Single layers: band gap and mean nearest-neighbour distance

Here we look at 13 single layers. For each one, the band gap and mean nearest-neighbour distance were calculated with PBEsol, using VASP 6.6.1.

```
crystal    band gap (eV)  mean nearest-neighbour distance (Å)
SrBiSe2F            0.73                                 2.63
SrBi2Se4            1.15                                 2.94
In3Se2S             1.71                                 2.58
VPtSe2S2            0.00                                 2.41
Sb2AsPO8            3.42                                 1.69
Na2ReIBr5           0.97                                 2.62
CuTe                0.00                                 2.58
HfWSe4              0.00                                 2.57
Mo3TeSe5            1.44                                 2.54
VReSe2S2            1.15                                 2.38
NbSeO               0.00                                 2.25
Nb2WMoS8            0.00                                 2.41
W4Te3S5             0.00                                 2.49
```

- Of the crystals in the table, SrBi2Se4 has the largest mean nearest-neighbour distance, at 2.94 Å, and Sb2AsPO8 has the smallest, at 1.69 Å.
- Knowing the mean nearest-neighbour distance of a crystal in this table tells us little about its band gap.
- Although In3Se2S and HfWSe4 are almost level in mean nearest-neighbour distance (2.58 Å against 2.57 Å), the band gap of In3Se2S is 1.71 eV and that of HfWSe4 is 0.00 eV.